**Single layers, mean nearest-neighbour distance, minimum direct gap and electron affinity**

For 9 single layers I ran PBEsol calculations in VASP 6.6.1 to get the mean nearest-neighbour distance, minimum direct gap and electron affinity. The values are in the table.

```
crystal,mean nearest-neighbour distance (Å),minimum direct gap (eV),electron affinity (eV)
GaBi3Te6,2.9315,0.71,4.9
NaScI4,2.9017,1.52,4.6
Bi2Sb2Te3Se3,2.8903,1.07,4.9
CaHgCl4,2.6927,2.69,5.0
Sb2As2Te3S3,2.6648,0.27,4.6
MgGeBr6,2.5135,1.70,5.4
Ta2MoS6,2.4243,0.23,5.7
Pb3SO6,1.8904,2.79,3.3
LiBrO4,1.7033,3.60,4.9
```

Ta2MoS6 has the largest electron affinity in the table (5.7 eV), and Pb3SO6 has the smallest electron affinity (3.3 eV). I find no clear relation between the minimum direct gap and the electron affinity in this table.